## Calculated elastic constant C33, maximum zone-centre phonon frequency without LO shift and mean nearest-neighbour distance for crystals of space group P4/mmm

Listed here are 14 crystals of space group P4/mmm with their elastic constant C33, maximum zone-centre phonon frequency without LO shift and mean nearest-neighbour distance. These are calculated values, obtained with PET-OMAD-S in UPET, not measurements.

```
crystal      C33 (GPa)  max. phonon at Γ, no LO shift (cm⁻¹)  mean nearest-neighbour distance (Å)
TaNbCN          646.98                                   572                               2.2017
Ta3NbC4         634.59                                   634                               2.2079
Al2CuIr         193.66                                   392                               2.5671
Mg3Cu2P2S       130.44                                   359                               2.4994
Cd3SnSe4        123.46                                   157                               2.8104
CdPbSe2         121.04                                   122                               2.9422
SnPb3Te3Se      114.68                                   116                               3.1041
NaSc2HgTe4      110.02                                   220                               2.9769
Li2PbSbN        107.72                                   354                               2.3911
Cd2Sn2TeSe3     106.51                                   143                               2.9282
Tl3I2Br          37.29                                    93                               3.4965
NaSn             34.04                                   169                               3.1984
Cs2AuPCl6        31.31                                   280                               2.6522
NaPb             30.85                                   155                               3.3567
```

Of the crystals listed, TaNbCN has the highest elastic constant C33, at 646.98 GPa, and NaPb has the lowest elastic constant C33, at 30.85 GPa. The elastic constant C33 and the mean nearest-neighbour distance tend to run in opposite directions here. Where the elastic constant C33 is higher, the mean nearest-neighbour distance is mostly smaller.

SnPb3Te3Se and Cs2AuPCl6 show an exception. The elastic constant C33 is higher for SnPb3Te3Se (114.68 GPa, against 31.31 GPa for Cs2AuPCl6), yet the mean nearest-neighbour distance of SnPb3Te3Se is larger: 3.1041 Å against 2.6522 Å. Another case that does not follow the tendency involves Cd3SnSe4 and Li2PbSbN. With 123.46 GPa, the elastic constant C33 of Cd3SnSe4 is higher than the 107.72 GPa of Li2PbSbN, while the mean nearest-neighbour distance of Cd3SnSe4 is larger, 2.8104 Å against 2.3911 Å. The elastic constant C33 hardly differs between Li2PbSbN and Cd2Sn2TeSe3, at 107.72 GPa and 106.51 GPa. Their mean nearest-neighbour distances, 2.3911 Å and 2.9282 Å, differ clearly.